Here 9 crystals of space group P3 that contain silicon are listed with volume per atom, band gap and density. These values were calculated in VASP 6.6.1 with PBEsol.

```
crystal,volume per atom (Å³),band gap (eV),density (g/cm³)
ZrSi2GeO8,18.8,4.605,2.558
HfSi2GeO8,18.7,4.555,3.213
TiSi2GeO8,17.9,4.333,2.357
Si3SnO8,17.6,3.408,2.600
La6Ag2SiGeS14,22.2,1.817,4.979
Hf4Ta5MoSi6,16.4,0.000,11.912
Hf4TiTa5Si6,16.5,0.000,11.557
Si6Ge2Sn3C,21.4,0.000,4.411
Hf4Ta5VSi6,16.3,0.000,11.735
```

In the series TiSi2GeO8 4.333 eV, ZrSi2GeO8 4.605 eV, HfSi2GeO8 4.555 eV, one element moves down a group. The band gap follows no steady direction. The table shows a tendency. As the band gap grows, the density mostly falls. The tendency fails for ZrSi2GeO8 and TiSi2GeO8. The band gap is 4.605 eV for ZrSi2GeO8 and 4.333 eV for TiSi2GeO8. The density is 2.558 g/cm³ for ZrSi2GeO8 and 2.357 g/cm³ for TiSi2GeO8, so that of ZrSi2GeO8 is higher. In the table, 4 crystals contain oxygen. Their mean band gap is 4.225 eV, against 0.363 eV for the rest.